# Yttrium-doped crystals: distance to the site's neighbours, density of states near the Fermi level and change in volume per atom

Listed here are 18 yttrium-doped crystals together with their distance to the site's neighbours, density of states near the Fermi level and change in volume per atom. The values come from r2SCAN calculations run in the unnamed code.

\begin{tabular}{lrrrrr}
\hline
crystal & crystal structure & defect & mean distance to neighbours (Å) & DOS within 0.4 eV of the Fermi level (states/eV per atom) & change in volume (\%) \\
\hline
AcBa3 & P6\_3/mmc & Y-doped, cell of 24 atoms & 4.157 & 1.68 & -3.040 \\
ThTc2Si2 & I4/mmm & Y-doped, +1.6\% biaxial strain in the (001) plane, cell of 25 atoms & 3.288 & 0.82 & -0.307 \\
CaRuO3 & P6\_322 & Y-doped, cell of 30 atoms & 2.294 & 0.57 & -0.676 \\
Ru & hcp & Y-doped, cell of 36 atoms & 2.780 & 0.83 & 2.096 \\
VO2 & P4\_2/mnm & Y-doped, cell of 24 atoms & 2.199 & 0.36 & 5.809 \\
Zr3HfC4 & Cmmm & Y-doped, −2.4\% biaxial strain in the (110) plane, cell of 32 atoms & 2.391 & 0.14 & 0.834 \\
Sc9ZrIn2 & P4/mmm & Y-doped, cell of 24 atoms & 3.261 & 1.30 & 1.286 \\
ThWB4 & Cmmm & Y-doped, cell of 24 atoms & 2.887 & 0.27 & -1.531 \\
SrNb3O6 & R3m & Y-doped, cell of 70 atoms & 2.588 & 0.41 & -0.081 \\
LuS & rock salt & Y-doped, cell of 32 atoms & 2.726 & 0.39 & 0.629 \\
ZrHfC2 & R-3m & Y-doped, +1\% biaxial strain in the (0001) plane, cell of 32 atoms & 2.431 & 0.15 & 0.531 \\
SrHfP2 & R-3m & Y-doped, cell of 28 atoms & 2.902 & 0.14 & -2.002 \\
La & hcp & Y-doped, +0.8\% biaxial strain in the (0001) plane, cell of 36 atoms & 3.706 & 1.67 & -0.221 \\
ThSi & Pnma & Y-doped, cell of 32 atoms & 3.080 & 0.66 & -0.632 \\
LaNiO3 & R-3c & Y-doped, cell of 40 atoms & 2.529 & 0.12 & -0.889 \\
Pd & fcc & Y-doped, cell of 27 atoms & 2.804 & 1.49 & 2.225 \\
CaB3C3 & R3m & Y-doped, cell of 28 atoms & 2.732 & 0.27 & 0.463 \\
ScInCu & P6\_3/mmc & Y-doped, cell of 36 atoms & 3.150 & 0.64 & 1.429 \\
\hline
\end{tabular}

In most cases, a crystal whose density of states near the Fermi level is higher also has a larger distance to the site's neighbours. Compare Y-doped CaRuO3 with Y-doped SrHfP2: the density of states near the Fermi level is 0.57 states/eV per atom for Y-doped CaRuO3 and 0.14 states/eV per atom for Y-doped SrHfP2, so Y-doped CaRuO3 has the higher density of states near the Fermi level. Its distance to the site's neighbours, however, is smaller, 2.294 Å against 2.902 Å. Y-doped VO2 and Y-doped LaNiO3 also run against the tendency: Y-doped VO2 has the higher density of states near the Fermi level (0.36 states/eV per atom against 0.12 states/eV per atom), yet its distance to the site's neighbours is smaller (2.199 Å against 2.529 Å). The density of states near the Fermi level ranges from 0.12 states/eV per atom for Y-doped LaNiO3 to 1.68 states/eV per atom for Y-doped AcBa3.